The densities of states near the Fermi level of the 11 crystals of space group C2/m in the following table are calculated values, obtained with PBEsol as implemented in FLEUR. The calculations start from structures that had already been relaxed with LDA. The column of mean atomic masses is taken from the formulas and does not come from the calculations.

| crystal | mean atomic mass (u) | DOS within 0.2 eV of the Fermi level (states/eV per atom) |
|---|---|---|
| WMoSi4 | 65.36 | 0.08 |
| W3Si4Ge2 | 89.90 | 0.11 |
| Hf2W2N5 | 88.30 | 0.21 |
| Al5In2 | 52.08 | 0.40 |
| RbLuCd6 | 116.86 | 0.48 |
| EuScAl8 | 41.28 | 0.52 |
| Zr5Te2Se2 | 96.58 | 0.59 |
| NiRu | 79.88 | 1.12 |
| Hf2Ta3 | 179.97 | 1.31 |
| Ni6Pt | 78.18 | 1.57 |
| MnFe3 | 55.62 | 1.61 |

At one end of the range stands MnFe3, whose density of states near the Fermi level of 1.61 states/eV per atom is the highest in the table, and at the other end WMoSi4, with 0.08 states/eV per atom. Within this set, knowing the density of states near the Fermi level of a crystal says little about its mean atomic mass. Among the 3 crystals that contain tungsten, the density of states near the Fermi level averages 0.13 states/eV per atom, whereas the others give a mean of 0.95 states/eV per atom.